## Crystals that contain selenium: minimum direct gap and effective electron mass

This table covers 14 crystals that contain selenium. For each, it gives the minimum direct gap and effective electron mass, calculated with r2SCAN in VASP 6.6.1.

| crystal | minimum direct gap (eV) | electron mass (mₑ) |
|---|---|---|
| LuAgSeS (I4_1md) | 2.233 | 0.239 |
| LaCuSeO (P4/nmm) | 1.873 | 0.568 |
| ZnPb3Se2S2 (Cm) | 1.695 | 0.366 |
| K5NaSe3 (P-62m) | 1.638 | 0.301 |
| Mg2Cd6Se5S3 (Cm) | 1.479 | 0.150 |
| Cd3Pb3SeS5 (P3m1) | 1.150 | 0.813 |
| Mg6Te5Se (Cmmm) | 1.137 | 0.239 |
| CdSnSe2 (R3m) | 1.111 | 0.181 |
| MgIn4CdSe8 (F-43m) | 1.109 | 0.094 |
| Na2TaNbSe6 (R3) | 1.040 | 0.529 |
| BaTiSe3 (P3m1) | 0.809 | 0.936 |
| Cd6HgTe6Se (Cm) | 0.779 | 0.072 |
| HfTiSe4 (P2_1/m) | 0.617 | 0.444 |
| Cu2SiSeS2 (Imm2) | 0.577 | 0.330 |

No clear trend connects the effective electron mass with the minimum direct gap in this set. On average, the effective electron mass is 0.161 mₑ for the 3 crystals that contain magnesium. For the rest, it is 0.434 mₑ.